The table lists the mean nearest-neighbour distance and Fermi velocity of 13 crystals of space group R3m, which we calculate with PBE in Quantum ESPRESSO. The column for the mean atomic mass follows from each formula and needs no calculation.

| crystal | mean nearest-neighbour distance (Å) | mean atomic mass (u) | mean Fermi velocity (×10⁵ m/s) |
|---|---|---|---|
| Li2Pd | 2.5978 | 40.1 | 7.779 |
| Li2Ag | 2.7908 | 40.6 | 8.787 |
| ZrTiCS | 2.3170 | 45.8 | 2.986 |
| CdCuS2 | 2.3571 | 60.0 | 3.646 |
| HfNbCN | 2.2470 | 74.4 | 6.551 |
| Ga2BiP | 2.4913 | 94.8 | 4.459 |
| SiGe2Pb | 2.5156 | 95.1 | 6.043 |
| CuSnTeSe | 2.7797 | 97.2 | 6.986 |
| HfWSiC | 2.2978 | 100.6 | 3.764 |
| AgSnTeSe | 2.9054 | 108.3 | 7.989 |
| AuSnTeSe | 2.8877 | 130.6 | 7.744 |
| SnPbBiP | 2.8104 | 141.5 | 6.978 |
| HgPbBiAs | 2.7763 | 172.9 | 4.182 |

Li2Ag gives the highest Fermi velocity, 8.787 ×10⁵ m/s. At the other end, ZrTiCS gives 2.986 ×10⁵ m/s. The Fermi velocity and the mean nearest-neighbour distance tend to move together: where the Fermi velocity is higher, the mean nearest-neighbour distance is usually larger too. A comparison of Li2Pd and SnPbBiP runs against this tendency. Li2Pd has the higher Fermi velocity of the two (7.779 ×10⁵ m/s against 6.978 ×10⁵ m/s), while its mean nearest-neighbour distance (2.5978 Å) is smaller than that of SnPbBiP (2.8104 Å). Another exception concerns HfNbCN and CdCuS2. The Fermi velocity of HfNbCN reaches 6.551 ×10⁵ m/s, while that of CdCuS2 is 3.646 ×10⁵ m/s, but the mean nearest-neighbour distance of HfNbCN is smaller at 2.2470 Å compared with 2.3571 Å for CdCuS2. Grouping the 4 crystals that contain tin gives a mean Fermi velocity of 7.424 ×10⁵ m/s. Outside this group the mean is 5.355 ×10⁵ m/s.